**A table of band gap, surface energy and electron affinity for films with (010) faces that contain oxygen**

What follows is a table of 10 films with (010) faces that contain oxygen together with their band gap, surface energy and electron affinity. The values are not measured but calculated, using PBEsol as implemented in GPAW.

<table>
<tr><th>crystal</th><th>crystal structure</th><th>film</th><th>band gap (eV)</th><th>surface energy (J/m²)</th><th>electron affinity (eV)</th></tr>
<tr><td>HfSnO4(010)</td><td>P2_1/c</td><td>7.2 Å</td><td>2.3</td><td>1.40</td><td>5.422</td></tr>
<tr><td>TaVCdO6(010)</td><td>Cm</td><td>3.7 Å</td><td>2.6</td><td>0.69</td><td>4.865</td></tr>
<tr><td>TiO2(010)</td><td>Pnma</td><td>5.6 Å</td><td>3.5</td><td>0.32</td><td>4.363</td></tr>
<tr><td>MgTa2O6(010)</td><td>Pmn2_1</td><td>11.0 Å</td><td>3.6</td><td>1.21</td><td>3.677</td></tr>
<tr><td>NaCo2AgO4(010)</td><td>C2/m</td><td>5.7 Å</td><td>0.2</td><td>1.45</td><td>3.537</td></tr>
<tr><td>YTaO4(010)</td><td>P2/c</td><td>10.8 Å</td><td>4.1</td><td>0.74</td><td>3.534</td></tr>
<tr><td>TlSn2SbO6(010)</td><td>Amm2</td><td>5.8 Å</td><td>2.7</td><td>0.50</td><td>3.004</td></tr>
<tr><td>Y2Si2O7(010)</td><td>P2_1/c</td><td>5.4 Å</td><td>3.8</td><td>1.14</td><td>2.523</td></tr>
<tr><td>Sc2TiSiO7(010)</td><td>Cm</td><td>13.0 Å</td><td>3.8</td><td>1.28</td><td>2.478</td></tr>
<tr><td>BaSr4O5(010)</td><td>Immm</td><td>5.2 Å</td><td>2.2</td><td>0.46</td><td>1.173</td></tr>
</table>

Of the crystals listed, HfSnO4(010) has the largest electron affinity, 5.422 eV, and BaSr4O5(010) the smallest, at 1.173 eV. As far as this set of crystals is concerned, the band gap gives no clear indication of the electron affinity.